Maximum zone-centre phonon frequency without LO shift, formation energy, electron mean free path at 300 K and minimum optical phonon frequency of crystals that contain niobium

Using r2SCAN as implemented in the unnamed code, we computed the maximum zone-centre phonon frequency without LO shift, formation energy, electron mean free path at 300 K and minimum optical phonon frequency of 11 crystals that contain niobium, and the table shows them side by side.

| crystal | structure | max. phonon at Γ, no LO shift (cm⁻¹) | formation energy (eV/atom) | electron mean free path at 300 K (nm) | min. optical phonon at Γ (cm⁻¹) |
|---|---|---|---|---|---|
| Nb2InC | P6_3/mmc | 624.9 | -0.55 | 6.58 | 67.64 |
| TiNbC2 | P-3m1 | 661.6 | -0.48 | 2.95 | 92.44 |
| TaNbN | P4/nmm | 570.0 | -0.82 | 4.55 | 99.13 |
| Nb3Ir | Pm-3n | 300.8 | -0.49 | 5.42 | 112.88 |
| TaNb2CN2 | P-6m2 | 656.5 | -1.01 | 7.35 | 130.15 |
| Nb2Ru | I4/mmm | 257.7 | -0.23 | 3.95 | 142.31 |
| NbWSi3Ge | P4mm | 414.6 | -0.29 | 13.59 | 145.37 |
| NbCo2Rh | P4/mmm | 254.9 | -0.17 | 12.22 | 158.44 |
| NbMo2CN2 | P-6m2 | 672.5 | -0.71 | 10.98 | 170.55 |
| NbWMo2 | Heusler | 251.6 | -0.11 | 16.22 | 187.40 |
| NbB | Cmcm | 604.3 | -0.85 | 16.18 | 222.01 |

At the top stands NbWMo2, whose electron mean free path at 300 K of 16.22 nm is the longest in the table. At the other end lies TiNbC2, at 2.95 nm. Sorting the table by minimum optical phonon frequency reveals a broad trend: crystals with a higher minimum optical phonon frequency mostly have a longer electron mean free path at 300 K too. One pair that goes against it is Nb2Ru and Nb2InC. Although Nb2Ru has the higher minimum optical phonon frequency, 142.31 cm⁻¹ compared with 67.64 cm⁻¹, its electron mean free path at 300 K of 3.95 nm is shorter than the 6.58 nm of Nb2InC.